**Calculated density, formation energy, lattice parameter a and lattice parameter b for crystals of space group P2_1/m that contain selenium**

The table below lists the density, formation energy, lattice parameter a and lattice parameter b of 6 crystals of space group P2_1/m that contain selenium, all calculated with PET-OMAD-S in UPET 0.3.1.

```json
[
  {"crystal": "In6Se7", "density (g/cm³)": 6.3, "formation energy (eV/atom)": -0.47, "a (Å)": 9.3995, "b (Å)": 4.06},
  {"crystal": "Al6Se7", "density (g/cm³)": 4.4, "formation energy (eV/atom)": -0.65, "a (Å)": 8.7183, "b (Å)": 3.77},
  {"crystal": "Pb3TeSe2", "density (g/cm³)": 8.4, "formation energy (eV/atom)": -0.47, "a (Å)": 7.6267, "b (Å)": 4.39},
  {"crystal": "TaNbSe3", "density (g/cm³)": 8.7, "formation energy (eV/atom)": -0.86, "a (Å)": 6.5099, "b (Å)": 3.38},
  {"crystal": "Ta2Se3", "density (g/cm³)": 10.3, "formation energy (eV/atom)": -0.80, "a (Å)": 6.5052, "b (Å)": 3.35},
  {"crystal": "Nb2Se3", "density (g/cm³)": 7.1, "formation energy (eV/atom)": -0.90, "a (Å)": 6.4616, "b (Å)": 3.40}
]
```

Crystals with a higher formation energy mostly have a larger lattice parameter a as well. Not every pair fits. Pb3TeSe2 has a formation energy of -0.47 eV/atom and Al6Se7 one of -0.65 eV/atom, so the formation energy of Pb3TeSe2 is higher, but the lattice parameter a of Pb3TeSe2 is smaller: 7.6267 Å, compared with 8.7183 Å for Al6Se7.